Calculated values of minimum optical phonon frequency, minimum direct gap, refractive index and formation energy for a set of crystals of three elements

For this table we calculated the minimum optical phonon frequency, minimum direct gap, refractive index and formation energy of 14 crystals of three elements, using PBE as implemented in Quantum ESPRESSO.

```
crystal          structure  min. optical phonon at Γ (cm⁻¹)  minimum direct gap (eV)  long-wavelength refractive index  formation energy (eV/atom)
MgZn3Te4              Pmm2                            44.99                      1.3                             2.836                     −0.5530
Ga2CdSe4               I-4                            62.44                      1.3                             2.739                     −0.6215
MgCdTe2              P-4m2                            43.94                      1.4                             2.632                     −0.6625
SrMg2N2              P-3m1                           131.19                      1.7                             2.475                     −0.7013
LiIO3                 P6_3                            79.81                      3.8                             1.902                     −0.9699
Mg2PCl                P3m1                            76.13                      1.8                             2.332                     −1.0863
MgSiN2              Pna2_1                           213.69                      4.4                             2.094                     −1.1741
Ba3CaBr8             Pm-3m                           −32.86                      3.9                             1.821                     −2.2680
CaPdF6                 R-3                            88.92                      2.0                             1.614                     −2.2917
CaCrO4            I4_1/amd                            73.66                      2.3                             1.882                     −2.4093
ScAlO3                Pnma                           140.25                      4.7                             2.108                     −3.2378
RbAlF4              P4/mbm                            36.06                      7.0                             1.429                     −3.3326
BaLiF3    cubic perovskite                           112.51                      6.6                             1.606                     −3.4865
Sr3CaF8              Pm-3m                            74.94                      6.8                             1.493                     −3.9270
```

The refractive index spans from 1.429 for RbAlF4 up to 2.836 for MgZn3Te4. There is a general trend in the table for the formation energy to be higher where the refractive index is higher. An example that goes the other way: the refractive index of ScAlO3 (2.108) is higher than that of Ba3CaBr8 (1.821), and still ScAlO3 has a lower formation energy, −3.2378 eV/atom compared with −2.2680 eV/atom. LiIO3 and CaCrO4 have nearly the same refractive index (1.902 and 1.882), but their formation energies clearly differ: −0.9699 eV/atom against −2.4093 eV/atom.

A quick reminder about the table: imaginary phonon frequencies are listed as negative numbers, and any of them means the structure is not stable in this form.